We calculated the elastic constant C44, formation energy, elastic constant C12 and Poisson's ratio of 10 crystals with the cubic perovskite structure that contain fluorine with PBEsol, using VASP. The results are listed below.

```
crystal  C44 (GPa)  formation energy (eV/atom)  C12 (GPa)  Poisson's ratio
KFeF3           24                      -2.282         54             0.34
KPbF3            6                      -2.415         17             0.35
RbSnF3           8                      -2.426         23             0.35
NaZnF3          23                      -2.436         50             0.33
CsSnF3          12                      -2.467         26             0.33
KMnF3           22                      -2.525         44             0.32
BaCuF3           1                      -2.526         65             0.47
RbZnF3          38                      -2.551         55             0.29
KZnF3           33                      -2.563         52             0.30
CsSrF3          13                      -3.427         17             0.29
```

The formation energy and the Poisson's ratio tend to rise together: a higher formation energy usually comes with a higher Poisson's ratio. The tendency does not hold for KFeF3 and BaCuF3. Although KFeF3 has a higher formation energy (-2.282 eV/atom against -2.526 eV/atom), its Poisson's ratio of 0.34 is lower than the 0.47 of BaCuF3. BaCuF3 and RbZnF3 have nearly the same formation energy, -2.526 eV/atom and -2.551 eV/atom, but clearly different Poisson's ratios: 0.47 and 0.29. The formation energy is highest for KFeF3, at -2.282 eV/atom, and lowest for CsSrF3, at -3.427 eV/atom.